### Table of surface energy, band gap, electron affinity and ionisation energy for films that contain potassium

The table lists the surface energy, band gap, electron affinity and ionisation energy of 8 films that contain potassium, all calculated with PBEsol in SIESTA.

```
crystal          crystal structure   film  surface energy (J/m²)  band gap (eV)  electron affinity (eV)  ionisation energy (eV)
K4NaCl5(001)                  I4/m  6.1 Å                  0.171          5.466                   0.524                    5.99
KCl(110)                 CsCl type  7.9 Å                  0.272          4.629                   0.548                    5.18
K2Na3Cl5(100)               I4/mmm  6.3 Å                  0.344          4.289                   1.189                    5.48
KMgSb(10-10)                P6_3mc  4.2 Å                  0.489          0.990                   1.952                    2.94
K2Be2AsP(11-20)              P-6m2  7.6 Å                  0.752          1.433                   2.053                    3.49
KLaHf2O6(100)                I-42m  8.5 Å                  1.305          3.604                   2.135                    5.74
KYS2(11-20)                   R-3m  6.1 Å                  0.906          1.650                   2.279                    3.93
KIO3(010)                   P2_1/m  9.6 Å                  0.217          2.772                   3.845                    6.62
```

The band gap and the ionisation energy mostly go up together in this table. The tendency fails for KCl(110) against KIO3(010): the band gap of KCl(110) is larger (4.629 eV versus 2.772 eV), and still its ionisation energy is lower (5.18 eV versus 6.62 eV). The ionisation energy ranges from 2.94 eV for KMgSb(10-10) to 6.62 eV for KIO3(010).